For 12 crystals of three elements, the table lists the density of states near the Fermi level, density, Fermi velocity and mean nearest-neighbour distance as computed with rev-vdW-DF2. I ran all calculations in CP2K.

| crystal | structure | DOS within 0.2 eV of the Fermi level (states/eV per atom) | density (g/cm³) | mean Fermi velocity (×10⁵ m/s) | mean nearest-neighbour distance (Å) |
|---|---|---|---|---|---|
| Zr2ZnPd | Heusler | 1.390 | 7.9 | 2.75 | 2.8961 |
| Hf2ZnPd | Heusler | 1.247 | 12.1 | 3.04 | 2.8654 |
| TaAsCl | R3m | 0.557 | 8.1 | 3.54 | 2.5899 |
| AuBiSe2 | P3m1 | 0.273 | 7.8 | 4.18 | 2.7414 |
| VSiGe | I4mm | 0.442 | 6.0 | 4.73 | 2.6024 |
| LiPt2Ge | Heusler | 0.587 | 13.8 | 5.34 | 2.6385 |
| SrAlGe | P-6m2 | 0.414 | 4.0 | 6.04 | 2.8135 |
| ScGaPd2 | Heusler | 0.492 | 8.5 | 6.30 | 2.7534 |
| Li2AlRh | F-43m | 0.340 | 4.4 | 7.69 | 2.5982 |
| ZrNbN2 | P4/mmm | 0.453 | 7.8 | 8.09 | 2.2456 |
| SiTeH2 | P4/mmm | 0.327 | 4.1 | 9.23 | 1.9676 |
| Li2AgSn | F-43m | 0.276 | 5.5 | 9.84 | 2.8671 |

- At the upper end of the density values lies LiPt2Ge with 13.8 g/cm³. At the lower end lies SrAlGe with 4.0 g/cm³.
- As a rule, though not without exceptions, the crystals with a higher density of states near the Fermi level are also those whose density is higher.
- An exception: SrAlGe has a higher density of states near the Fermi level than AuBiSe2 (0.414 states/eV per atom against 0.273 states/eV per atom), yet its density of 4.0 g/cm³ is lower than the 7.8 g/cm³ of AuBiSe2.
- Likewise, the density of states near the Fermi level of Zr2ZnPd (1.390 states/eV per atom) is higher than that of LiPt2Ge (0.587 states/eV per atom), while the density of Zr2ZnPd (7.9 g/cm³) is lower than that of LiPt2Ge (13.8 g/cm³).